**Results for crystals that contain zinc: mean nearest-neighbour distance, effective hole mass and formation energy**

Listed below are 8 crystals that contain zinc together with their mean nearest-neighbour distance, effective hole mass and formation energy, as calculated with WC using SIESTA 5.4.2.

| crystal | structure | mean nearest-neighbour distance (Å) | hole mass (mₑ) | formation energy (eV/atom) |
|---|---|---|---|---|
| TiZn2PbO6 | R3 | 1.97 | 2.05 | -1.91 |
| Zn4Si2GeSnN8 | P1 | 1.86 | 0.62 | -0.65 |
| MgZn2CdO4 | Pm | 2.00 | 0.53 | -1.68 |
| Zn2SiSnN4 | Pc | 1.89 | 0.52 | -0.56 |
| Mg2ZnCdSeS3 | Cm | 2.41 | 0.48 | -1.09 |
| MgZn2CdSeS3 | Cm | 2.39 | 0.41 | -0.93 |
| ZnCd2HgS4 | Cm | 2.41 | 0.30 | -0.67 |
| ZnBeTeSe | P3m1 | 2.41 | 0.29 | -0.33 |

For most pairs of crystals, the one with the larger mean nearest-neighbour distance has the smaller effective hole mass. One counterexample is TiZn2PbO6, whose mean nearest-neighbour distance of 1.97 Å is larger than that of Zn4Si2GeSnN8 (1.86 Å). Its effective hole mass of 2.05 mₑ is nevertheless larger than the 0.62 mₑ found for Zn4Si2GeSnN8.

Not all of these crystals are necessarily accessible in practice. The calculations do not address this, and some exist only on paper.